Calculations with G0W0@PBE in VASP gave band gaps for 6 crystals that contain fluorine. The table collects the results. Before these calculations, all structures were relaxed with PBEsol. The column of mean atomic mass needs no calculation. The formula fixes it.

| crystal | structure | band gap (eV) | mean atomic mass (u) |
|---|---|---|---|
| BiF3 | ReO3 type | 4.9 | 66.49 |
| HfNF | half-Heusler | 5.3 | 70.50 |
| KSrCO3F | P-6m2 | 6.8 | 29.39 |
| BeF2 | fluorite | 9.6 | 15.67 |
| BaF2 | fluorite | 9.6 | 58.44 |
| BeF2 | rutile | 13.2 | 15.67 |

In most pairs of crystals, the one with the larger band gap has the lower mean atomic mass. One exception is HfNF. Its band gap of 5.3 eV exceeds the 4.9 eV of BiF3. Its mean atomic mass, 70.50 u, is nevertheless higher than the 66.49 u of BiF3. The band gap is largest for BeF2 (rutile) (13.2 eV). It is smallest for BiF3 (4.9 eV).